The values in the table are the density and Fermi velocity of 6 crystals that contain hafnium, each calculated with PBE in the unnamed plane-wave code.

| crystal | structure | density (g/cm³) | mean Fermi velocity (×10⁵ m/s) |
|---|---|---|---|
| HfZn2Ge | P4/mmm | 9.542 | 6.869 |
| MgHfTlAg | F-43m | 10.182 | 5.253 |
| HfTaN2 | P-3m1 | 13.963 | 4.787 |
| HfAlCu2 | P4mm | 9.086 | 4.610 |
| HfTiSi2 | Pmmm | 7.271 | 4.329 |
| ScHfCu2 | P4/mmm | 8.446 | 2.545 |

- The density and the Fermi velocity tended to go up together in this table.
- The tendency did not hold for HfTaN2 and HfZn2Ge. Although HfTaN2 had the higher density, 13.963 g/cm³ against 9.542 g/cm³, its Fermi velocity was lower (4.787 ×10⁵ m/s against 6.869 ×10⁵ m/s).
- Among these crystals, HfTaN2 had the highest density, at 13.963 g/cm³, and HfTiSi2 the lowest, at 7.271 g/cm³.